Defect formation energy and maximum gap near the Fermi level of point defects in crystals that contain beryllium

This page collects calculated values of defect formation energy and maximum gap near the Fermi level for 6 point defects in crystals that contain beryllium. All calculations were carried out in VASP with PBEsol.

\begin{tabular}{lrrrr}
\hline
crystal & crystal structure & defect & defect formation energy (eV) & max. gap near the Fermi level (eV) \\
\hline
BeSO4 & I-4 & Be interstitial, cell of 31 atoms & 0.1 & 4.490 \\
KBe2BO3F2 & R32 & Li interstitial, cell of 37 atoms & 1.5 & 5.934 \\
ZnBeTeSe & Pmm2 & Te interstitial, cell of 33 atoms & 2.7 & 1.363 \\
CsBe2BO3F2 & R32 & Be interstitial, cell of 37 atoms & 3.3 & 3.042 \\
Be4TeSe3 & P-43m & Be interstitial, cell of 33 atoms & 3.7 & 0.602 \\
BeSe & zinc blende & Se vacancy, cell of 53 atoms & 4.8 & 1.973 \\
\hline
\end{tabular}

The maximum gap near the Fermi level is largest for the Li interstitial in KBe2BO3F2 and smallest for the Be interstitial in Be4TeSe3, with values of 5.934 eV and 0.602 eV respectively. Crystals with a larger maximum gap near the Fermi level tend to have a lower defect formation energy, although the trend is not without exceptions. The trend does not hold for the Li interstitial in KBe2BO3F2 and the Be interstitial in BeSO4. Although the maximum gap near the Fermi level of the Li interstitial in KBe2BO3F2 is larger (5.934 eV compared with 4.490 eV), its defect formation energy of 1.5 eV is higher than the 0.1 eV of the Be interstitial in BeSO4. The 3 crystals that contain selenium have a mean maximum gap near the Fermi level of 1.313 eV, compared with 4.489 eV for the others.

The defects are neutral, and their energies refer to atoms exchanged with the pure elements.